We calculated the density of states near the Fermi level, distance to the site's neighbours and change in volume per atom of 9 point defects in crystals that contain tin with PBEsol in VASP 6.6.1, and the results are listed below.

```
crystal     crystal structure                      defect  DOS within 0.4 eV of the Fermi level (states/eV per atom)  mean distance to neighbours (Å)  change in volume (%)
Si5Sn3                   P3m1                    8.33% Al                                                       0.18                            2.463                -1.267
Cd3Ag3Sn2                Pmm2                    12.5% Ga                                                       0.32                            3.003                -1.948
MnCoSn2               Heusler                    12.5% Pb                                                       1.06                            2.882                 3.537
AuSn                NiAs type                    6.25% Al                                                       0.31                            2.700                -1.539
Li3Ag3Sn2                Pmmm                    16.7% Zn                                                       0.31                            2.884                -0.493
SiSn2Pb                  Pmm2                    12.5% In                                                       0.16                            2.695                -0.923
SiGe5Sn4                  R3m                       20% N                                                       0.26                            2.371                -7.906
Mg2ZnAuSn2                R3m  Mn-doped, cell of 24 atoms                                                       0.29                            2.715                -1.252
Si3Ge3Sn2                 R3m                    8.33% Ga                                                       0.11                            2.515                -0.249
```

A higher density of states near the Fermi level mostly goes with a larger distance to the site's neighbours here, although the trend is not strict. SiGe5Sn4 with 20% N goes against this: its density of states near the Fermi level is higher than that of SiSn2Pb with 12.5% In (0.26 states/eV per atom against 0.16 states/eV per atom), yet its distance to the site's neighbours is smaller (2.371 Å against 2.695 Å).

Looking down the density of states near the Fermi level column, the largest value belongs to MnCoSn2 with 12.5% Pb (1.06 states/eV per atom) and the smallest to Si3Ge3Sn2 with 8.33% Ga (0.11 states/eV per atom). The 4 crystals that contain silicon have a mean density of states near the Fermi level of 0.18 states/eV per atom. The others average 0.46 states/eV per atom.